### Data for crystals of space group P4mm: formation energy, static permittivity and birefringence

I used Quantum ESPRESSO 7.5 with PBE to calculate the formation energy, static permittivity and birefringence of 7 crystals of space group P4mm. The table collects the results. The mean atomic mass in the table is not a calculated result. It follows from the formula.

| crystal | mean atomic mass (u) | formation energy (eV/atom) | static relative permittivity | birefringence, extraordinary less ordinary index |
|---|---|---|---|---|
| CaTiO3 | 27.19 | -3.1154 | 20 | -0.1559 |
| KNaLi2Se2 | 38.98 | -1.1810 | 12 | -0.0314 |
| CaTi2PbO6 | 43.90 | -2.6999 | 31 | -0.1566 |
| Ba2ZrTiO6 | 50.97 | -3.1759 | 74 | -0.1013 |
| RbNaHI | 59.09 | -0.7886 | 8 | -0.0516 |
| PbTiO3 | 60.61 | -2.3079 | 33 | -0.0591 |
| Cs2Na2TeS | 78.58 | -1.0332 | 11 | -0.0199 |

As a rule, the static permittivity falls as the formation energy rises in this table, though not in every case. The tendency does not hold for PbTiO3 and CaTiO3. The formation energy of PbTiO3 is higher (-2.3079 eV/atom against -3.1154 eV/atom), but its static permittivity (33) is higher than that of CaTiO3 (20). A mean static permittivity of 40 is found for the 4 crystals that contain oxygen, against 10 for the remaining ones. Whether all of these crystals can actually be made is not settled by calculations like these, and some exist only on paper.